**Worked example: minimum optical phonon frequency, maximum zone-centre phonon frequency without LO shift and density of states near the Fermi level of crystals of two elements**

For this exercise, 9 crystals of two elements were calculated with PBEsol in VASP, and the table gives their minimum optical phonon frequency, maximum zone-centre phonon frequency without LO shift and density of states near the Fermi level.

| crystal | structure | min. optical phonon at Γ (cm⁻¹) | max. phonon at Γ, no LO shift (cm⁻¹) | DOS within 0.2 eV of the Fermi level (states/eV per atom) |
|---|---|---|---|---|
| TeO2 | rutile | -259.81 | 527 | 0.05 |
| WGe2 | I4/mmm | 171.15 | 269 | 0.28 |
| ScB2 | P6/mmm | 427.54 | 768 | 0.31 |
| GaAg3 | Cu3Au type | 92.08 | 171 | 0.31 |
| Cd7Ge | P4/mmm | 30.11 | 125 | 0.39 |
| YHg2 | P6/mmm | 39.15 | 137 | 0.58 |
| Mn2Au | I4/mmm | 117.83 | 272 | 0.76 |
| IrS2 | rutile | -114.37 | 487 | 0.93 |
| CoAg2 | fluorite | 136.79 | 213 | 1.75 |

The highest density of states near the Fermi level in the table is that of CoAg2, at 1.75 states/eV per atom. At the other end stands TeO2, with 0.05 states/eV per atom. Comparing the maximum zone-centre phonon frequency without LO shift and the density of states near the Fermi level column, we find no clear trend between them.

The table reports imaginary phonon frequencies as negative numbers. When such a negative frequency appears, we conclude that the structure, as set up here, is not stable.